## Crystals that contain aluminium compared by longitudinal speed of sound, elastic constant C12, Debye temperature and elastic constant C13

The table below gives the calculated longitudinal speed of sound, elastic constant C12, Debye temperature and elastic constant C13 of 14 crystals that contain aluminium, obtained with EAM in LAMMPS.

| crystal | structure | longitudinal speed of sound (km/s) | C12 (GPa) | elastic Debye temperature (K) | C13 (GPa) |
|---|---|---|---|---|---|
| Al2Co5Pt | R-3m | 5.293 | 146.99 | 351 | 121 |
| Al9CuAg2 | P4/mmm | 5.650 | 85.97 | 352 | 83 |
| Al3Ag | I4/mmm | 5.300 | 83.76 | 313 | 83 |
| Al3Cu4Ag3 | P3m1 | 4.587 | 102.72 | 282 | 78 |
| AlCuAg2 | P3m1 | 4.298 | 96.62 | 265 | 73 |
| Al7Co2Ni2Cu4 | P3m1 | 5.122 | 106.92 | 292 | 71 |
| Al6Ag | R-3 | 5.681 | 71.84 | 343 | 69 |
| Al3Cu | P-3m1 | 5.652 | 78.84 | 367 | 58 |
| TiAl2Ag | R3m | 4.774 | 71.13 | 286 | 58 |
| Al6NiCuPt2 | P3m1 | 3.803 | 99.39 | 173 | 58 |
| TiAlCu | P3m1 | 5.230 | 70.16 | 347 | 52 |
| TiAl2Cu | R3m | 5.372 | 68.07 | 356 | 51 |
| AlNiCu3 | R3m | 4.123 | 62.74 | 287 | 48 |
| TiAl5 | P-3m1 | 6.010 | 65.68 | 359 | 47 |

Of these crystals, TiAl5 has the highest longitudinal speed of sound, at 6.010 km/s, whilst Al6NiCuPt2 has the lowest longitudinal speed of sound, at 3.803 km/s. On the whole, the Debye temperature is higher where the longitudinal speed of sound is higher. The tendency does not hold for Al6Ag against TiAl2Cu: the longitudinal speed of sound is higher for Al6Ag (5.681 km/s against 5.372 km/s), whereas its Debye temperature is lower (343 K against 356 K). Of the crystals listed, 3 contain nickel. Their mean longitudinal speed of sound is 4.349 km/s, compared with 5.259 km/s for the rest.